### Calculated ionisation energy, band gap and electron affinity for films that contain tin

The ionisation energy, band gap and electron affinity shown here for 8 films that contain tin were obtained by calculation, with optB86b-vdW as the method and VASP 6.6.1 as the program. The geometry of each crystal comes from an earlier relaxation with PBE.

```
crystal         crystal structure              film  ionisation energy (eV)  band gap (eV)  electron affinity (eV)
CdSnTe2(11-20)               R-3m             8.9 Å                   4.764            0.3                     4.4
Sn2PbS3(10-10)              P-3m1            14.5 Å                   4.971            0.7                     4.2
SiGe2Sn(11-20)                R3m   8.4 Å, H-capped                   4.715            0.9                     3.8
SnS(010)                     Pnma             4.0 Å                   5.202            1.2                     4.0
SiGeSn2(110)                 Imm2  12.4 Å, H-capped                   4.774            0.6                     4.2
Ge3Sn(11-20)                  R3m   8.5 Å, H-capped                   4.629            0.6                     4.0
SnO2(001)                  rutile             9.7 Å                   6.693            0.5                     6.2
SnPb2S3(010)               P2_1/m             8.4 Å                   4.803            1.3                     3.5
```

The largest band gap in the table belongs to SnPb2S3(010), at 1.3 eV, and the smallest to CdSnTe2(11-20), at 0.3 eV. There is an inverse tendency here: a larger electron affinity usually comes with a smaller band gap. Sn2PbS3(10-10) does not fit this tendency: its electron affinity is larger than that of Ge3Sn(11-20) (4.2 eV against 4.0 eV), yet its band gap is larger (0.7 eV against 0.6 eV). Among the crystals, 3 contain sulfur. Their mean band gap is 1.1 eV, whereas that of the others is 0.6 eV.